**Crystals of space group R-3m and their calculated minimum optical phonon frequency, band gap and density**

Listed here are 9 crystals of space group R-3m together with their minimum optical phonon frequency, band gap and density, which were computed with PBEsol using VASP.

| crystal | min. optical phonon at Γ (cm⁻¹) | band gap (eV) | density (g/cm³) |
|---|---|---|---|
| LaAlH6 | -236.53 | 2.3 | 3.82 |
| AlBN2 | -465.32 | 2.7 | 4.03 |
| MgSiAs2 | 116.33 | 0.0 | 4.50 |
| CdSiN2 | 116.26 | 0.0 | 4.62 |
| Sc2AsSe | 161.51 | 0.0 | 5.10 |
| BaPbH6 | -193.86 | 0.0 | 5.53 |
| Pb2TeSe | 47.31 | 0.4 | 8.36 |
| Bi2TeSe | 62.98 | 0.0 | 8.82 |
| RuMoN2 | -107.57 | 0.0 | 9.69 |

The minimum optical phonon frequency ranges from -465.32 cm⁻¹ for AlBN2 up to 161.51 cm⁻¹ for Sc2AsSe. There is a general tendency for the minimum optical phonon frequency to be lower in crystals whose band gap is larger. The tendency does not hold for every pair. Pb2TeSe has the larger band gap (0.4 eV against 0.0 eV for BaPbH6), yet its minimum optical phonon frequency of 47.31 cm⁻¹ is higher than that of BaPbH6, at -193.86 cm⁻¹. Taken separately, the 3 crystals that contain selenium average 90.60 cm⁻¹ in minimum optical phonon frequency, and the rest average -128.45 cm⁻¹.

Negative values in the frequency column denote imaginary phonon modes. A structure with such a mode is not stable in the arrangement tabulated.